Survey of mean nearest-neighbour distance, density and density of states near the Fermi level in crystals that contain ruthenium

Using VASP 6.6.1 with PBEsol, we computed the mean nearest-neighbour distance, density and density of states near the Fermi level for a set of 11 crystals that contain ruthenium, listed in the table that follows.

| crystal | mean nearest-neighbour distance (Å) | density (g/cm³) | DOS within 0.2 eV of the Fermi level (states/eV per atom) |
|---|---|---|---|
| Sr2HfRuO6 (I4/m) | 2.110 | 7.2 | 0.269 |
| BaCaRuO4 (I4mm) | 2.120 | 6.0 | 0.514 |
| La2ScRuO6 (Fm-3m) | 2.134 | 6.9 | 0.360 |
| HfNbRuN3 (P3m1) | 2.164 | 11.1 | 0.340 |
| Zr2RuN3 (P-3m1) | 2.197 | 8.3 | 0.320 |
| Ni2CuRu2 (C2/m) | 2.489 | 10.7 | 1.158 |
| AlRu3 (Immm) | 2.505 | 10.3 | 0.904 |
| TiCo3Ru3Mo (P4mm) | 2.542 | 10.4 | 1.138 |
| IrRuSi2 (P4/mmm) | 2.545 | 11.3 | 0.663 |
| FeRu6Sb (P4/mmm) | 2.607 | 11.9 | 1.107 |
| RhRu7 (P-6m2) | 2.625 | 12.6 | 0.807 |

Among these crystals, RhRu7 has the largest mean nearest-neighbour distance, at 2.625 Å, while Sr2HfRuO6 has the smallest mean nearest-neighbour distance, at 2.110 Å. As a rule, though not without exceptions, a crystal with a larger mean nearest-neighbour distance in this table also has a higher density. An exception to this trend shows up with AlRu3 and HfNbRuN3. Although AlRu3 has the larger mean nearest-neighbour distance of the two (2.505 Å against 2.164 Å), its density is lower, at 10.3 g/cm³ against 11.1 g/cm³.